For 8 crystals that contain oxygen, the band gap and effective hole mass given here were computed with LDA, using GPAW. All structures were first relaxed with PBEsol, and the properties were then calculated on those geometries. No calculation lies behind the mean atomic mass, which is determined by the composition given in the formula.

```
crystal    structure  band gap (eV)  hole mass (mₑ)  mean atomic mass (u)
P2O5            Fdd2           5.32            5.01                 20.28
SiO2            Ama2           6.44            3.85                 20.03
Al2GaInO6         Cm           2.58            2.61                 33.45
YTaO4           Cmmm           2.63            2.28                 55.64
BaGeO3        P6_3mc           3.53            2.12                 51.59
BaHfAl2O6     P4/mmm           1.98            2.11                 46.58
HfSnO4         P-4m2           1.83            1.71                 60.20
ZrSnO3          P4mm           1.29            0.51                 51.59
```

- At 6.44 eV, the band gap of SiO2 is the largest listed, whereas that of ZrSnO3, at 1.29 eV, is the smallest.
- Crystals with a larger effective hole mass tend to have a larger band gap as well, though the trend is not strict.
- Compare Al2GaInO6 with BaGeO3. The former has the larger effective hole mass, 2.61 mₑ against 2.12 mₑ, but its band gap is smaller, 2.58 eV against 3.53 eV.